**Computed net spin moments per atom for a set of crystals of space group C2**

With VASP, the net spin moments per atom were computed at the r2SCAN level for 7 crystals of space group C2, which are collected in the following table. Prior to these calculations, all structures were relaxed with PBE. The mean atomic mass is not a calculated result but follows directly from the chemical formula.

| crystal | mean atomic mass (u) | net moment per atom (μB) |
|---|---|---|
| V2FeAuO7 | 42.4 | 0.5 |
| CoCu2SnSe4 | 77.6 | 0.0 |
| ZrHfTi2Cr2N6 | 46.1 | 0.4 |
| K4IrRuO6 | 45.5 | 0.3 |
| Cs2VBiO4 | 73.7 | 0.2 |
| V2AuRuO7 | 46.5 | 0.1 |
| CsCrP2Se7 | 72.7 | 0.3 |

At the upper end of the range of net spin moment per atom lies V2FeAuO7 with 0.5 μB. At the lower end lies CoCu2SnSe4 with 0.0 μB. For most crystals in the table, a larger net spin moment per atom is accompanied by a lower mean atomic mass. An exception to this tendency is ZrHfTi2Cr2N6: its net spin moment per atom is larger than that of K4IrRuO6 (0.4 μB against 0.3 μB), yet its mean atomic mass is higher (46.1 u against 45.5 u).